## Calculated formation energy and maximum atomic spin moment of crystals of space group Pmm2

Each of the 9 crystals of space group Pmm2 in the table was calculated with rev-vdW-DF2 using VASP, and the columns give their formation energy and maximum atomic spin moment.

\begin{tabular}{lrr}
\hline
crystal & formation energy (eV/atom) & max. spin moment of an atom (μB) \\
\hline
MnBiSO2 & -0.9853 & 2.94 \\
HfMnBr2O2 & -2.2035 & 4.35 \\
ZrMnBr2O2 & -2.1662 & 4.35 \\
AlFeAs2O6 & -1.5129 & 3.83 \\
CrAlCl2O2 & -2.1438 & 2.81 \\
MnSnBr2O2 & -1.2921 & 4.28 \\
FeBiSO2 & -0.7697 & 2.75 \\
Cr2SeBr2O & -0.8829 & 3.07 \\
TiMnBr2O2 & -1.9690 & 4.30 \\
\hline
\end{tabular}

With 4.28 μB and 4.30 μB, MnSnBr2O2 and TiMnBr2O2 are close in maximum atomic spin moment, yet their formation energy is −1.2921 eV/atom and −1.9690 eV/atom respectively. Crystals with a larger maximum atomic spin moment tend to have a lower formation energy, although the trend is not without exceptions. MnSnBr2O2 and CrAlCl2O2 go against this trend. MnSnBr2O2 has the larger maximum atomic spin moment of the two (4.28 μB against 2.81 μB), yet its formation energy, −1.2921 eV/atom, is higher than that of CrAlCl2O2, −2.1438 eV/atom. Among the entries, 5 crystals contain bromine. Their maximum atomic spin moment averages 4.07 μB, while the others average 3.08 μB. A calculation of this kind does not establish that a crystal can be made, and some of the crystals considered here exist only on paper.